Here are 13 films with (11-20) faces. Their surface energy and work function were calculated with PBEsol in GPAW 26.7.0.

| crystal | crystal structure | film | surface energy (J/m²) | work function (eV) |
|---|---|---|---|---|
| LuB2(11-20) | P6/mmm | 8.0 Å | 2.8 | 3.472 |
| CoPt(11-20) | R-3m | 8.0 Å | 2.4 | 4.949 |
| TiMoN2(11-20) | P-6m2 | 8.6 Å | 2.4 | 4.062 |
| NiRuSi4(11-20) | R-3m | 3.9 Å | 1.5 | 4.679 |
| ZrSiC2(11-20) | P3m1 | 8.3 Å | 1.3 | 4.002 |
| Al4NiHg(11-20) | R-3m | 8.3 Å | 1.3 | 4.460 |
| Al7Ni(11-20) | P-6m2 | 4.2 Å | 1.3 | 4.209 |
| PtTe(11-20) | R-3m | 4.0 Å | 1.0 | 4.499 |
| LuMg(11-20) | WC type | 9.8 Å | 1.0 | 3.306 |
| Ge3C(11-20) | R3m | 5.4 Å | 0.8 | 4.675 |
| NiCuTeSe(11-20) | R3m | 5.5 Å | 0.7 | 4.557 |
| GaAlSb2(11-20) | R3m | 6.5 Å | 0.6 | 4.831 |
| Ba2Ag2CS(11-20) | P-6m2 | 8.5 Å | 0.6 | 3.192 |

The work function of TiMoN2(11-20) and ZrSiC2(11-20) is nearly the same, 4.062 eV vs 4.002 eV, while the surface energy is 2.4 J/m² vs 1.3 J/m². Sorting by the work function does not sort the surface energy in any clear way.